Maximum gap near the Fermi level and distance to the site's neighbours across point defects in crystals that contain gallium

This table holds maximum gap near the Fermi level and distance to the site's neighbours for 10 point defects in crystals that contain gallium. The values come from PBEsol calculations in VASP 6.6.1.

```
crystal    crystal structure                                                               defect  max. gap near the Fermi level (eV)  mean distance to neighbours (Å)
Ga5InN6                 P3m1                                           Si-doped, cell of 36 atoms                               0.371                             1.79
Y2GaN3                  P3m1                                            S-doped, cell of 24 atoms                               0.466                             2.66
GaAlAs2                   Cm  Bi-doped, −0.8% biaxial strain in the (100) plane, cell of 32 atoms                               0.538                             2.62
Ga4In3P7                  Cm                                           Sn-doped, cell of 28 atoms                               0.880                             2.55
GaAlN2                  P3m1                      25% O, +0.5% biaxial strain in the (0001) plane                               0.886                             2.03
AlGa6InN8              P-42m                                                              12.5% C                               1.222                             2.02
GaInO3                   R32                                           Ge-doped, cell of 40 atoms                               1.357                             1.96
GaN                 wurtzite                                            O-doped, cell of 36 atoms                               1.631                             2.02
GaAl3N4                   Cm                    8.33% Pb, +2.4% biaxial strain in the (001) plane                               1.646                             2.22
Ga2O3                   R-3c                                           Gd-doped, cell of 40 atoms                               2.390                             2.25
```

The maximum gap near the Fermi level ranges from 0.371 eV for Si-doped Ga5InN6 to 2.390 eV for Gd-doped Ga2O3. Maximum gap near the Fermi level and distance to the site's neighbours show no clear relation in this table. Sn-doped Ga4In3P7 (0.880 eV) and GaAlN2 with 25% O (0.886 eV) nearly match in maximum gap near the Fermi level. In distance to the site's neighbours they differ clearly, 2.55 Å against 2.03 Å.